Calculated Young's modulus, elastic constant C11 and formation energy of crystals that contain sodium

We look at the Young's modulus, elastic constant C11 and formation energy of 16 crystals that contain sodium. The numbers are calculated, not measured. The method is PET-OMAD-S, and the program is UPET.

| crystal | Young's modulus (GPa) | C11 (GPa) | formation energy (eV/atom) |
|---|---|---|---|
| Na2LiCuSe2 (P-6m2) | 52 | 98 | -0.84 |
| KNaPdH4 (I-4m2) | 22 | 30 | -0.27 |
| NaPt2 (cubic Laves) | 189 | 214 | -0.28 |
| NaZn2 (P6/mmm) | 50 | 85 | 0.09 |
| Na4MgCd (I422) | 10 | 15 | 0.02 |
| Na6CdI8 (Fm-3m) | 22 | 30 | -1.24 |
| Na2AgSn (F-43m) | 42 | 47 | -0.14 |
| Na2S (antifluorite) | 40 | 51 | -1.07 |
| Na3BiSe4 (I-43m) | 19 | 34 | -0.63 |
| NaGe3 (Cu3Au type) | 53 | 76 | 0.09 |
| NaAlS2 (I-42d) | 37 | 78 | -1.21 |
| Na4MgAg (I422) | 15 | 17 | 0.05 |
| NaYS2 (R-3m) | 78 | 104 | -1.90 |
| NaSrP (half-Heusler) | 34 | 54 | -0.79 |
| NaSb2 (cubic Laves) | 32 | 48 | -0.16 |
| NaLiTe (P4/nmm) | 36 | 48 | -0.99 |

NaPt2 has the highest Young's modulus here, 189 GPa. Na4MgCd has the lowest, 10 GPa. The Young's modulus and the elastic constant C11 tend to go together. A higher Young's modulus mostly comes with a higher elastic constant C11. Na2AgSn and NaSrP do not fit the tendency. Na2AgSn has a higher Young's modulus (42 GPa, against 34 GPa for NaSrP). Its elastic constant C11 is lower all the same (47 GPa, against 54 GPa).